For this sheet I ran r2SCAN calculations in VASP on 12 films that contain antimony. The table gives the resulting minimum direct gap, ionisation energy, mean nearest-neighbour distance and surface energy.

```
crystal             crystal structure    film  minimum direct gap (eV)  ionisation energy (eV)  mean nearest-neighbour distance (Å)  surface energy (J/m²)
NaSbO3(100)                      Pnma   5.5 Å                    1.813                   6.354                                1.995                    1.3
Al3SbPN(010)                       Cm   3.6 Å                    2.421                   5.782                                2.024                    0.5
In2SbAs(11-20)                   P3m1   4.4 Å                    1.805                   5.358                                2.643                    0.4
Al2SbAs(11-20)                    R3m  10.5 Å                    1.311                   5.221                                2.496                    0.7
Ga2SbP(11-20)                    P3m1   8.1 Å                    1.583                   5.155                                2.405                    0.4
Al3Ga3Sb2As3P(010)                 Cm  18.4 Å                    1.297                   5.146                                2.449                    0.7
Ga2In2SbAs3(010)                   Cm   6.3 Å                    0.754                   5.095                                2.534                    0.5
Al4GaSb5(010)                    Imm2  10.9 Å                    1.461                   4.982                                2.658                    0.7
AlIn2SbAs2(010)                  Imm2   4.3 Å                    1.293                   4.915                                2.556                    0.5
AlIn2Sb3(100)                   I-4m2   6.9 Å                    0.852                   4.880                                2.761                    0.5
ZnSnSb2(110)                    I-42d   8.9 Å                    0.788                   4.711                                2.681                    0.5
GeSnSb2Te5(010)                    Cm   6.2 Å                    0.996                   4.636                                2.785                    0.1
```

I find the largest minimum direct gap for Al3SbPN(010) (2.421 eV) and the smallest for Ga2In2SbAs3(010) (0.754 eV). Crystals with a higher ionisation energy mostly have a larger minimum direct gap as well. One counterexample is Ga2In2SbAs3(010) compared with GeSnSb2Te5(010). Its ionisation energy is higher (5.095 eV versus 4.636 eV), while its minimum direct gap is smaller (0.754 eV versus 0.996 eV). Likewise, Al3Ga3Sb2As3P(010) has a higher ionisation energy than Al4GaSb5(010) (5.146 eV against 4.982 eV), but I find its minimum direct gap to be smaller: 1.297 eV against 1.461 eV. Although Ga2SbP(11-20) and Ga2In2SbAs3(010) have nearly equal ionisation energies, 5.155 eV and 5.095 eV, their minimum direct gaps of 1.583 eV and 0.754 eV are clearly different. Split into two groups, the table gives a mean minimum direct gap of 1.767 eV for the 3 crystals that contain phosphorus and 1.230 eV for all others.